The table below lists the band gap and effective electron mass of 14 crystals that contain caesium, as calculated with PBE in PySCF. Prior to these calculations, all structures were relaxed with PBEsol. The column of mean atomic mass is obtained from the formula of each crystal rather than from the calculations.

| crystal | mean atomic mass (u) | band gap (eV) | electron mass (mₑ) |
|---|---|---|---|
| CsKB6H6 (F-43m) | 17.4 | 4.627 | 0.843 |
| CsAlO2 (Fd-3m) | 48.0 | 4.499 | 0.343 |
| Cs2HgS2 (Pbam) | 106.1 | 2.297 | 0.530 |
| CsAlSe2 (Fd-3m) | 79.5 | 0.429 | 0.175 |
| Cs3I2Br (I4/mmm) | 122.1 | 4.022 | 0.371 |
| CsAg2BrCl2 (P2_1/m) | 83.2 | 2.057 | 0.472 |
| CsRbPtCl6 (F-43m) | 69.6 | 1.896 | 0.771 |
| Cs2GePbI6 (Fm-3m) | 130.7 | 0.698 | 0.108 |
| Cs2Ag4IBrCl4 (Pm) | 87.2 | 2.196 | 0.465 |
| Cs2SnPbCl6 (P4/mmm) | 80.4 | 1.109 | 0.203 |
| CsAg2ICl2 (P2_1/m) | 91.1 | 2.300 | 0.425 |
| Cs2Pb2Br3Cl3 (R-3m) | 102.6 | 1.568 | 0.212 |
| Cs2BaSnI6 (P4/m) | 128.3 | 1.405 | 0.229 |
| CsPbIBrCl (Pmmm) | 116.5 | 1.320 | 0.163 |

A larger band gap is, for the most part, accompanied by a larger effective electron mass. CsAlO2 departs from this trend. Its band gap is larger than that of CsRbPtCl6 (4.499 eV against 1.896 eV), yet its effective electron mass is smaller (0.343 mₑ against 0.771 mₑ). The 4 crystals that contain lead have a mean effective electron mass of 0.172 mₑ, compared with 0.462 mₑ for the remainder. The effective electron mass ranges from 0.108 mₑ for Cs2GePbI6 to 0.843 mₑ for CsKB6H6.